Calculations with PBEsol, carried out in CP2K, give the formation energy and mean nearest-neighbour distance of the 9 crystals of space group Amm2 listed below.

| crystal | formation energy (eV/atom) | mean nearest-neighbour distance (Å) |
|---|---|---|
| HfGeO3 | -2.54 | 1.967 |
| Sr2TiPbO6 | -2.41 | 2.067 |
| BaTiO3 | -3.22 | 2.075 |
| Ba2HfTiO6 | -3.38 | 2.131 |
| NiPd5Ge3 | -0.47 | 2.469 |
| BaTiS3 | -1.70 | 2.522 |
| ScVPt2 | -0.75 | 2.616 |
| BaTiSe3 | -1.41 | 2.619 |
| Ti4TaNbRu6 | -0.60 | 2.656 |

Of all the entries, NiPd5Ge3 reaches the highest formation energy and Ba2HfTiO6 the lowest formation energy, at -0.47 eV/atom and -3.38 eV/atom respectively. A tendency can be seen for the mean nearest-neighbour distance to be larger in crystals whose formation energy is higher. Against this trend, NiPd5Ge3 has a higher formation energy than BaTiSe3 (-0.47 eV/atom and -1.41 eV/atom), but a mean nearest-neighbour distance that is smaller, 2.469 Å as opposed to 2.619 Å. Along the series BaTiO3 -3.22 eV/atom, BaTiS3 -1.70 eV/atom, BaTiSe3 -1.41 eV/atom, in which one element moves down its group, the formation energy rises at each step. Averaged over the 4 crystals that contain oxygen, the formation energy is -2.89 eV/atom. For the remaining crystals the mean is -0.99 eV/atom.